Calculated band gap, mean nearest-neighbour distance and ionisation energy for films that contain lead

Below are 12 films that contain lead with their band gap, mean nearest-neighbour distance and ionisation energy, each calculated with PBEsol using the unnamed plane-wave code.

| crystal | crystal structure | film | band gap (eV) | mean nearest-neighbour distance (Å) | ionisation energy (eV) |
|---|---|---|---|---|---|
| Sn2PbTe3(001) | – | 10 Å, Sn at the surface | 0.3 | 3.0859 | 4.33 |
| SnPb4Se5(11-20) | R-3m | 4.3 Å | 1.3 | 2.7910 | 4.66 |
| PbO2(010) | Pbcn | 5.9 Å | 0.5 | 2.1132 | 7.39 |
| Pb4TeSe2S(110) | P4mm | 15.4 Å | 0.4 | 2.8795 | 4.38 |
| Pb3TeSeS(11-20) | P3m1 | 4.3 Å | 1.5 | 2.7868 | 4.83 |
| BaCu2PbO3(100) | – | 13 Å, Pb at the surface | 0.9 | 1.9641 | 4.43 |
| WPbO4(001) | I4_1/a | 9.0 Å | 3.1 | 1.9126 | 6.99 |
| Pb2Bi2Te5(010) | Cm | 9.5 Å | 0.3 | 3.0215 | 4.79 |
| Pb3O4(100) | Pbam | 17.0 Å | 1.1 | 2.2282 | 6.02 |
| PbSe(110) | – | 9 Å, Pb at the surface | 1.0 | 2.8544 | 4.76 |
| Sn2PbSe3(001) | – | 9 Å, Sn at the surface | 0.2 | 2.9112 | 4.33 |
| GeSnPb3C3(11-20) | P3m1 | 3.9 Å | 0.7 | 2.2000 | 4.77 |

The band gap tends to be smaller where the mean nearest-neighbour distance is larger. Compare SnPb4Se5(11-20) and PbO2(010): the mean nearest-neighbour distance is 2.7910 Å against 2.1132 Å, the band gap 1.3 eV against 0.5 eV, so SnPb4Se5(11-20) combines a larger mean nearest-neighbour distance with a band gap that is larger.

The tendency also fails for Pb3TeSeS(11-20) and BaCu2PbO3(100). Although the mean nearest-neighbour distance of Pb3TeSeS(11-20) is larger (2.7868 Å against 1.9641 Å), its band gap is larger (1.5 eV against 0.9 eV for BaCu2PbO3(100)). The band gap ranges from 0.2 eV for Sn2PbSe3(001) to 3.1 eV for WPbO4(001).